Here we look at 8 point defects in crystals that contain hafnium. For each one, PBEsol calculations in VASP 6.6.1 gave the density of states near the Fermi level, maximum shift of a host atom and outward shift of the neighbours shown in the table.

```
crystal     crystal structure                                                                        defect  DOS within 0.4 eV of the Fermi level (states/eV per atom)  max. shift of a host atom (Å)  mean outward shift of neighbours (Å)
Hf3Si2                 P4/mbm                                    Hf vacancy (6-fold site), cell of 29 atoms                                                        0.7                           0.09                                 -0.04
MgHf                     R-3m                                                  Mg vacancy, cell of 31 atoms                                                        0.8                           0.08                                 -0.03
HfTi7Si8                 Fmmm                                    Si vacancy (site 2 of 2), cell of 31 atoms                                                        0.7                           0.09                                 -0.02
ZrHfC2                   R-3m                                           Hf-on-Zr antisite, cell of 28 atoms                                                        0.1                           0.01                                 -0.01
HfTiSi4                  F222                                                  Ti vacancy, cell of 35 atoms                                                        0.4                           0.09                                 -0.01
Hf4Al6AgAu               C2/m       Au-on-Hf antisite (next to 2 Ag, 9 Al, 1 Au and 4 Hf), cell of 36 atoms                                                        0.6                           0.15                                  0.02
ZrHfN2                 P4/mmm  Zr-on-Hf antisite, −0.8% biaxial strain in the (001) plane, cell of 32 atoms                                                        0.3                           0.04                                  0.04
HfTi3N4                  R-3m                                    Ti vacancy (site 1 of 2), cell of 31 atoms                                                        0.3                           0.10                                  0.07
```

Among these crystals, the Hf-on-Zr antisite in ZrHfC2 has the lowest density of states near the Fermi level (0.1 states/eV per atom) and the Mg vacancy in MgHf the highest (0.8 states/eV per atom). As a rule, the higher the density of states near the Fermi level, the smaller the outward shift of the neighbours, though not without exceptions. Not every pair follows this. For the Au-on-Hf antisite in Hf4Al6AgAu and the Hf-on-Zr antisite in ZrHfC2 the density of states near the Fermi level is 0.6 states/eV per atom and 0.1 states/eV per atom, and the outward shift of the neighbours is 0.02 Å and -0.01 Å, so the Au-on-Hf antisite in Hf4Al6AgAu has the higher density of states near the Fermi level but the larger outward shift of the neighbours.